Calculations with PBEsol in Quantum ESPRESSO gave the formation energy and mean nearest-neighbour distance of 11 crystals that contain platinum. The table below shows the results. Whether all of these crystals can be made is not shown by such calculations. Some of them exist only on paper.

```json
[
  {"crystal": "CuPt2Pb", "structure": "Heusler", "formation energy (eV/atom)": 0.0536, "mean nearest-neighbour distance (Å)": 2.7611},
  {"crystal": "Sc2Zn2CdPt", "structure": "Amm2", "formation energy (eV/atom)": -0.5528, "mean nearest-neighbour distance (Å)": 2.6789},
  {"crystal": "Zr3Pt", "structure": "P6_3/mmc", "formation energy (eV/atom)": -0.4258, "mean nearest-neighbour distance (Å)": 2.9069},
  {"crystal": "CoPt2Si6", "structure": "Immm", "formation energy (eV/atom)": -0.5449, "mean nearest-neighbour distance (Å)": 2.3450},
  {"crystal": "NiPtSiGe", "structure": "Pmn2_1", "formation energy (eV/atom)": -0.5375, "mean nearest-neighbour distance (Å)": 2.3654},
  {"crystal": "AgPt3", "structure": "Cmmm", "formation energy (eV/atom)": -0.0079, "mean nearest-neighbour distance (Å)": 2.7468},
  {"crystal": "CdPtTeSe", "structure": "P4/mmm", "formation energy (eV/atom)": -0.1631, "mean nearest-neighbour distance (Å)": 2.7718},
  {"crystal": "Au3Pt", "structure": "Cu3Au type", "formation energy (eV/atom)": 0.0355, "mean nearest-neighbour distance (Å)": 2.8524},
  {"crystal": "NiPt3Si2Ge2", "structure": "Pm", "formation energy (eV/atom)": -0.5752, "mean nearest-neighbour distance (Å)": 2.4093},
  {"crystal": "Pd3PtGe4", "structure": "Pm", "formation energy (eV/atom)": -0.5186, "mean nearest-neighbour distance (Å)": 2.4838},
  {"crystal": "PtSn3P2", "structure": "P1", "formation energy (eV/atom)": -0.2678, "mean nearest-neighbour distance (Å)": 2.4957}
]
```

The smallest mean nearest-neighbour distance is found for CoPt2Si6, with 2.3450 Å. The largest is found for Zr3Pt, with 2.9069 Å. The formation energy and the mean nearest-neighbour distance tend to rise together. A higher formation energy usually goes with a larger mean nearest-neighbour distance. The tendency does not hold for CuPt2Pb and Zr3Pt. The formation energy of CuPt2Pb is higher: 0.0536 eV/atom against -0.4258 eV/atom. But its mean nearest-neighbour distance is smaller: 2.7611 Å against 2.9069 Å.